# Results for crystals that contain germanium: effective hole mass and minimum direct gap

Calculations with LDA, run in GPAW with local orbitals, provide the effective hole mass and minimum direct gap of the 19 crystals that contain germanium below. Before these calculations, a relaxation with rev-vdW-DF2 fixed the crystal structures.

```
crystal,structure,hole mass (mₑ),minimum direct gap (eV)
ScGe2BiS5,P3m1,1.024,0.888
Sc2Ge2S5,P-3m1,0.601,0.896
YGe2SbSe5,P3m1,0.812,0.693
Ge4TeSeS2,Pm,0.425,0.603
GeS,Pnma,0.416,1.098
Sc2Ge2Se5,P-3m1,0.768,0.759
Ge2SeS,Pmc2_1,0.420,1.028
GeSnTeSe,P2_1/m,0.360,0.424
GeBi4Te7,P-3m1,0.079,0.400
GeSnS2,P2_1/m,0.467,1.001
Ge3SnSe4,Pm,0.357,0.750
Ge4TeSe3,Cmc2_1,0.332,0.643
Ge5Sn3Se5S3,Pm,0.364,0.710
AlGe2BiS5,P3m1,0.549,0.705
GeBi2Sb2S7,P-3m1,0.344,0.371
Ge4TeSe3,Pm,0.368,0.590
Ge8Se7S,Pm,0.400,0.858
MgGeO2,Pnma,0.950,1.247
GeBi3SbTe7,P3m1,0.074,0.334
```

A larger effective hole mass generally goes along with a larger minimum direct gap in this table, although the trend is not strict. One exception involves YGe2SbSe5 and GeS. The effective hole mass of YGe2SbSe5 (0.812 mₑ) exceeds that of GeS (0.416 mₑ), while its minimum direct gap (0.693 eV) is smaller than that of GeS (1.098 eV). Ge4TeSeS2 and Ge3SnSe4 also break the tendency. The effective hole mass of Ge4TeSeS2 is larger (0.425 mₑ against 0.357 mₑ), but its minimum direct gap is smaller, at 0.603 eV against 0.750 eV. Averaged over the 6 crystals that contain tellurium, the minimum direct gap is 0.499 eV. The remaining crystals average 0.846 eV.